For 8 crystals of the CsCl type that contain molybdenum I computed the volumes per atom using PBEsol as implemented in GPAW. The values are collected below. The column with mean atomic mass is taken from the formula, not from any calculation.

| crystal | volume per atom (Å³) | mean atomic mass (u) |
|---|---|---|
| AuMo | 16.367 | 146.46 |
| TaMo | 16.337 | 138.45 |
| NbMo | 16.256 | 94.43 |
| WMo | 15.495 | 139.90 |
| PtMo | 15.487 | 145.52 |
| TiMo | 15.311 | 71.91 |
| CoMo | 13.054 | 77.44 |
| MnMo | 12.930 | 75.44 |

The largest volume per atom here belongs to AuMo, at 16.367 Å³. At the other end is MnMo, with 12.930 Å³. As a rule, a larger volume per atom goes with a higher mean atomic mass in this table. TaMo does not fit this: its volume per atom is larger than that of PtMo (16.337 Å³ against 15.487 Å³), yet its mean atomic mass is lower (138.45 u against 145.52 u). I note that TaMo and NbMo share nearly the same volume per atom (16.337 Å³, 16.256 Å³) but differ clearly in mean atomic mass (138.45 u, 94.43 u).